Crystals of space group P6_3/mmc: density and volume per atom

Here are 11 crystals of space group P6_3/mmc. We calculated their density and volume per atom with PBEsol, using the unnamed plane-wave code. The mean atomic mass is just the formula, worked out. No calculation needed.

\begin{tabular}{lrrr}
\hline
crystal & mean atomic mass (u) & density (g/cm³) & volume per atom (Å³) \\
\hline
NiO2 & 30 & 4.14 & 12.1 \\
Cr2AlC & 36 & 5.50 & 10.8 \\
Ti2O & 37 & 5.17 & 12.0 \\
GaO & 43 & 5.38 & 13.2 \\
BaH2 & 46 & 4.79 & 16.1 \\
TiAs & 61 & 6.08 & 16.8 \\
Zr2O & 66 & 6.92 & 15.9 \\
Ru3W & 122 & 14.57 & 13.9 \\
Hf2O & 124 & 13.56 & 15.2 \\
BiTe & 168 & 6.95 & 40.2 \\
Pb & 207 & 11.50 & 29.9 \\
\hline
\end{tabular}

For the volume per atom, the two ends are BiTe at 40.2 Å³ and Cr2AlC at 10.8 Å³. Now compare the mean atomic mass with the volume per atom. A higher mean atomic mass mostly comes with a larger volume per atom. The trend isn't perfect. Compare Ru3W with BaH2. Mean atomic mass: 122 u and 46 u. Volume per atom: 13.9 Å³ and 16.1 Å³. So Ru3W has the higher mean atomic mass, but its volume per atom is smaller.